**Crystals of space group C2/m that contain gallium and their calculated formation energy and band gap**

Using VASP 6.6.1 with PBEsol, we computed the formation energy and band gap of 14 crystals of space group C2/m that contain gallium, and the table reports the results.

| crystal | formation energy (eV/atom) | band gap (eV) |
|---|---|---|
| NbGaO4 | −2.4468 | 3.58 |
| LaGaO3 | −2.7198 | 2.48 |
| ScGaCu2O4 | −1.8855 | 1.35 |
| Al2GaAg3O6 | −1.8130 | 1.27 |
| AlGaHgSe2 | −0.4461 | 1.13 |
| Sc6GaN7 | −1.7914 | 0.16 |
| CaAl2Ga2 | −0.2862 | 0.00 |
| BaScGa8 | −0.3538 | 0.00 |
| Ti6Al5Ga | −0.4317 | 0.00 |
| Al2Ga | 0.0127 | 0.00 |
| YGaInSb3 | −0.2622 | 0.00 |
| Na6ZnGa2 | 0.0110 | 0.00 |
| La4Ga2N5 | −1.0436 | 0.00 |
| CaScGa8 | −0.3113 | 0.00 |

Among these crystals, Al2Ga has the highest formation energy, 0.0127 eV/atom, and LaGaO3 the lowest, −2.7198 eV/atom. A larger band gap is mostly accompanied by a lower formation energy in this set, though not in every case. NbGaO4 runs against this trend. Its band gap is larger than that of LaGaO3 (3.58 eV against 2.48 eV), yet its formation energy is higher (−2.4468 eV/atom against −2.7198 eV/atom). A mean formation energy of −2.2163 eV/atom is found for the 4 crystals that contain oxygen, compared with −0.4903 eV/atom for the rest.